Using VASP at the LAK level, we obtain the minimum direct gaps of 9 crystals that contain tantalum, listed in the table. Before these calculations, we relax the crystal structures with PBE+D3(BJ). The column for the mean atomic mass follows from each formula and needs no calculation.

```json
[
  {"crystal": "KYTaBiO6", "structure": "P4mm", "mean atomic mass (u)": 61.4, "minimum direct gap (eV)": 2.305},
  {"crystal": "ScTaCl8", "structure": "P2", "mean atomic mass (u)": 51.0, "minimum direct gap (eV)": 2.532},
  {"crystal": "TaInCl8", "structure": "P2", "mean atomic mass (u)": 57.9, "minimum direct gap (eV)": 3.096},
  {"crystal": "KYScTaO6", "structure": "P4mm", "mean atomic mass (u)": 45.0, "minimum direct gap (eV)": 3.153},
  {"crystal": "TaAlCl8", "structure": "P2", "mean atomic mass (u)": 49.2, "minimum direct gap (eV)": 3.192},
  {"crystal": "TaGaCl8", "structure": "P2", "mean atomic mass (u)": 53.4, "minimum direct gap (eV)": 3.238},
  {"crystal": "KYTaInO6", "structure": "P4mm", "mean atomic mass (u)": 52.0, "minimum direct gap (eV)": 3.383},
  {"crystal": "TaNbH2O6", "structure": "R3", "mean atomic mass (u)": 37.2, "minimum direct gap (eV)": 3.400},
  {"crystal": "Ta2O5", "structure": "Cmcm", "mean atomic mass (u)": 63.1, "minimum direct gap (eV)": 3.881}
]
```

- For these crystals, knowing the minimum direct gap tells us little about the mean atomic mass.
- The minimum direct gap changes direction within the series TaAlCl8 3.192 eV, TaGaCl8 3.238 eV, TaInCl8 3.096 eV, in which one element descends its group.
- KYTaInO6 and TaNbH2O6 have nearly the same minimum direct gap (3.383 eV and 3.400 eV), but clearly different values of the mean atomic mass (52.0 u and 37.2 u).
- Ta2O5 has the largest minimum direct gap in the table (3.881 eV), and KYTaBiO6 has the smallest minimum direct gap (2.305 eV).